# Calculated maximum zone-centre phonon frequency without LO shift, volume per atom and minimum optical phonon frequency for crystals of two elements

For 9 crystals of two elements, the maximum zone-centre phonon frequency without LO shift, volume per atom and minimum optical phonon frequency were calculated with CHGNet 0.3.0 using the chgnet package, and the results are collected below.

| crystal | structure | max. phonon at Γ, no LO shift (cm⁻¹) | volume per atom (Å³) | min. optical phonon at Γ (cm⁻¹) |
|---|---|---|---|---|
| IrSn | NiAs type | 128.22 | 20.01 | 31 |
| MnAu2 | I4/mmm | 129.60 | 17.11 | 61 |
| NiPt | P4/mmm | 191.73 | 13.34 | 115 |
| NiW | P4/mmm | 199.91 | 13.23 | 125 |
| CoNi | P4/mmm | 236.84 | 10.79 | 156 |
| Si5Ge3 | Cmm2 | 377.45 | 21.68 | 76 |
| TiH2 | fluorite | 748.99 | 7.19 | 599 |
| LuH2 | fluorite | 788.64 | 10.59 | 510 |
| SrB6 | Pm-3m | 1079.94 | 10.55 | 145 |

Crystals with a larger volume per atom mostly have a lower minimum optical phonon frequency. It does not hold for CoNi and SrB6. Here the crystal with the larger volume per atom, CoNi (10.79 Å³ against 10.55 Å³), is also the one whose minimum optical phonon frequency is higher (156 cm⁻¹ against 145 cm⁻¹). The volume per atom ranges from 7.19 Å³ for TiH2 up to 21.68 Å³ for Si5Ge3. Take LuH2 and SrB6: their volume per atom hardly differs (10.59 Å³ versus 10.55 Å³), yet their minimum optical phonon frequency is 510 cm⁻¹ and 145 cm⁻¹.